### Overview of maximum zone-centre phonon frequency without LO shift, volume per atom and Debye temperature in crystals of three elements

This table collects calculated maximum zone-centre phonon frequency without LO shift, volume per atom and Debye temperature for 18 crystals of three elements. The calculations used MACE-MPA-0 and were carried out in MACE 0.3.16.

| crystal | structure | max. phonon at Γ, no LO shift (cm⁻¹) | volume per atom (Å³) | elastic Debye temperature (K) |
|---|---|---|---|---|
| HfP2S6 | Fdd2 | 592.6 | 28.5 | 138 |
| Cd3Hg2Te5 | R3m | 146.3 | 36.9 | 144 |
| Rb6PbO5 | I4mm | 494.1 | 22.5 | 215 |
| In2Fe3Mo3 | R-3m | 223.5 | 15.2 | 219 |
| Mg7Se6S | Imm2 | 346.5 | 26.6 | 278 |
| Al6Cu5Ag | Pmmm | 283.1 | 14.0 | 286 |
| Hf5Si4N | R-3m | 391.1 | 17.3 | 287 |
| GeSnO3 | Cm | 823.0 | 14.7 | 303 |
| MnFePt2 | Pmmm | 228.6 | 14.4 | 305 |
| CoNiPd2 | P3m1 | 264.3 | 13.4 | 343 |
| AlW4C3 | P6_3/mmc | 536.9 | 11.7 | 402 |
| Fe3Co4Pd5 | Pmmm | 213.5 | 13.4 | 407 |
| Sr3Cu2O5 | Immm | 475.6 | 14.4 | 442 |
| Ca2MgS3 | Immm | 258.6 | 21.5 | 467 |
| TiNbO4 | Pca2_1 | 564.4 | 11.9 | 488 |
| YGaO3 | P6_3/mmc | 707.0 | 12.8 | 510 |
| Zr2GeO6 | P-3m1 | 582.9 | 10.7 | 533 |
| Li4GeO4 | P-1 | 728.3 | 10.3 | 590 |

Li4GeO4 shows the highest Debye temperature in the table (590 K). The lowest Debye temperature belongs to HfP2S6 (138 K). Crystals with a larger volume per atom tend to have a lower Debye temperature, though not without exception. One exception is Ca2MgS3 compared with Al6Cu5Ag. Its volume per atom of 21.5 Å³ exceeds the 14.0 Å³ of Al6Cu5Ag, while its Debye temperature of 467 K is higher than the 286 K of Al6Cu5Ag. Splitting the table, the 3 crystals that contain germanium give a mean Debye temperature of 475 K and the others a mean of 329 K.